Computed minimum optical phonon frequency, bulk modulus and longitudinal speed of sound for a set of crystals of four elements

For each of 9 crystals of four elements, the minimum optical phonon frequency, bulk modulus and longitudinal speed of sound were calculated using PET-OMat-S as implemented in UPET, and the results are collected in the following table.

```
crystal,structure,min. optical phonon at Γ (cm⁻¹),bulk modulus (GPa),longitudinal speed of sound (km/s)
Hf2NiPtSi4,Pm,73,152.4,4.72
Mg3Zn2Hg3Se8,Cmm2,23,45.8,3.58
TaNb5As3P3,Cm,106,175.6,6.24
Sc2TiNbAg4,Pmm2,52,93.7,4.32
Hf2MoCN2,Imm2,112,256.8,6.08
Hf3Co3SiGe2,P-6,57,169.1,5.01
Li3Al2NiO6,C2/m,194,133.3,8.03
NaLaW2Se8,I-4,21,30.0,2.74
ZnCd2Hg2Se5,Imm2,23,44.8,3.27
```

The values of minimum optical phonon frequency span the interval between 21 cm⁻¹, for NaLaW2Se8, and 194 cm⁻¹, for Li3Al2NiO6. In most cases, a crystal whose minimum optical phonon frequency is higher also has a longitudinal speed of sound that is higher. Hf2NiPtSi4 and Hf3Co3SiGe2 provide a counterexample. The minimum optical phonon frequency of Hf2NiPtSi4 is higher (73 cm⁻¹ against 57 cm⁻¹), but the longitudinal speed of sound of Hf2NiPtSi4 is lower (4.72 km/s against 5.01 km/s). Of the crystals listed, 3 contain selenium. Their minimum optical phonon frequency averages 22 cm⁻¹, whereas the remaining crystals average 99 cm⁻¹.

Whether each of these crystals can actually be prepared is not addressed by the calculations, and several exist only as theoretical structures.